Listed below are 11 films that contain oxygen with their band gap and ionisation energy. All values were computed with LDA using Quantum ESPRESSO. The atomic positions and cell shapes come from an earlier relaxation with r2SCAN.

```json
[
  {"crystal": "SiO2(0001)", "crystal structure": "P3_221", "film": "9.1 Å", "band gap (eV)": 3.7, "ionisation energy (eV)": 8.63},
  {"crystal": "V2O5(100)", "crystal structure": "Pmmn", "film": "5.3 Å", "band gap (eV)": 2.5, "ionisation energy (eV)": 8.58},
  {"crystal": "NaMoO3F(010)", "crystal structure": "P2_1/m", "film": "7.4 Å", "band gap (eV)": 3.2, "ionisation energy (eV)": 8.41},
  {"crystal": "GeO2(001)", "crystal structure": "P4_12_12", "film": "10.8 Å", "band gap (eV)": 2.1, "ionisation energy (eV)": 8.26},
  {"crystal": "Al2Ge2O7(001)", "crystal structure": "C2/c", "film": "9.1 Å", "band gap (eV)": 3.4, "ionisation energy (eV)": 8.19},
  {"crystal": "SnSiO4(010)", "crystal structure": "Cmmm", "film": "12.9 Å", "band gap (eV)": 1.6, "ionisation energy (eV)": 7.59},
  {"crystal": "CaSO4(001)", "crystal structure": "Cmcm", "film": "14.0 Å", "band gap (eV)": 5.5, "ionisation energy (eV)": 7.40},
  {"crystal": "TaAlO4(001)", "crystal structure": "P2/c", "film": "4.9 Å", "band gap (eV)": 2.6, "ionisation energy (eV)": 7.06},
  {"crystal": "Y2O3(0001)", "crystal structure": "P-3m1", "film": "5.8 Å", "band gap (eV)": 3.8, "ionisation energy (eV)": 6.69},
  {"crystal": "MgO(10-10)", "crystal structure": "wurtzite", "film": "8.6 Å", "band gap (eV)": 2.9, "ionisation energy (eV)": 5.77},
  {"crystal": "Cs2O(11-20)", "crystal structure": "R-3m", "film": "8.3 Å", "band gap (eV)": 0.7, "ionisation energy (eV)": 2.41}
]
```

The band gap does not follow the ionisation energy in any consistent way here. The ionisation energy ranges from 2.41 eV for Cs2O(11-20) to 8.63 eV for SiO2(0001).